Elastic constant C44, elastic constant C33 and elastic constant C11 of crystals of space group R-3m

The values in the following table are the elastic constant C44, elastic constant C33 and elastic constant C11 of 10 crystals of space group R-3m. I obtained them from SevenNet-0 calculations carried out in SevenNet.

| crystal | C44 (GPa) | C33 (GPa) | C11 (GPa) |
|---|---|---|---|
| Cs4TiGeCl12 | 2 | 13.30 | 13 |
| LaAgTe2 | 4 | 41.90 | 45 |
| NaAg4P2 | 13 | 46.05 | 96 |
| ScCuS2 | 2 | 216.55 | 78 |
| CoIrRu2Si8 | 17 | 263.94 | 151 |
| V3Mo2 | 36 | 278.89 | 276 |
| Zr5Hf2N7 | 123 | 363.31 | 392 |
| VMoN2 | 71 | 365.12 | 385 |
| Hf3WC4 | 157 | 388.35 | 430 |
| Hf4NbC5 | 182 | 414.69 | 446 |

I find the highest elastic constant C33 for Hf4NbC5 and the lowest for Cs4TiGeCl12, at 414.69 GPa and 13.30 GPa respectively. I see a general tendency for the elastic constant C33 to be higher in crystals whose elastic constant C11 is higher. Compare NaAg4P2 and ScCuS2. Although the elastic constant C11 of NaAg4P2 (96 GPa) is higher than that of ScCuS2 (78 GPa), the elastic constant C33 of NaAg4P2 (46.05 GPa) is lower than that of ScCuS2 (216.55 GPa). Among the crystals that contain hafnium, 3 in all, the elastic constant C33 averages 388.78 GPa. The remaining crystals average 175.11 GPa.